Calculations with LDA+U in SIESTA gave minimum direct gap and mean nearest-neighbour distance for 9 crystals of four elements, as tabulated below. Mean atomic mass is taken from the formula and is not an output of the calculations.

```
crystal             minimum direct gap (eV)  mean nearest-neighbour distance (Å)  mean atomic mass (u)
Li8TiSnO8 (Amm2)                      3.405                                1.895                    19
Ca2TiSnO6 (Amm2)                      3.529                                2.003                    34
Ti2SnPb3O9 (P4mm)                     2.167                                2.070                    65
Sr2ZrTiO6 (I4/m)                      3.060                                2.088                    41
Ti2SnPb3O9 (Cmmm)                     2.616                                2.103                    65
ZrTiPb2O6 (I4/m)                      2.289                                2.104                    65
Sr2ZrTiO6 (P4/mmm)                    2.413                                2.124                    41
BaTiPbO4 (I4mm)                       2.308                                2.151                    65
BaAgSF (P4/nmm)                       1.565                                2.606                    74
```

At the top of the mean nearest-neighbour distance range is BaAgSF with 2.606 Å. At the bottom is Li8TiSnO8 with 1.895 Å. The table shows a tendency for mean atomic mass to be higher where mean nearest-neighbour distance is larger. The tendency does not hold for Sr2ZrTiO6 (P4/mmm) and Ti2SnPb3O9 (P4mm). With mean nearest-neighbour distance values of 2.124 Å and 2.070 Å, the mean atomic mass of Sr2ZrTiO6 (P4/mmm) is lower: 41 u against 65 u. The mean nearest-neighbour distance of ZrTiPb2O6 is 2.104 Å, close to 2.124 Å for Sr2ZrTiO6 (P4/mmm). Their mean atomic mass values, 65 u and 41 u, are clearly apart.

Not every crystal here is known to be makeable, since calculations of this kind do not show that. Some exist only on paper.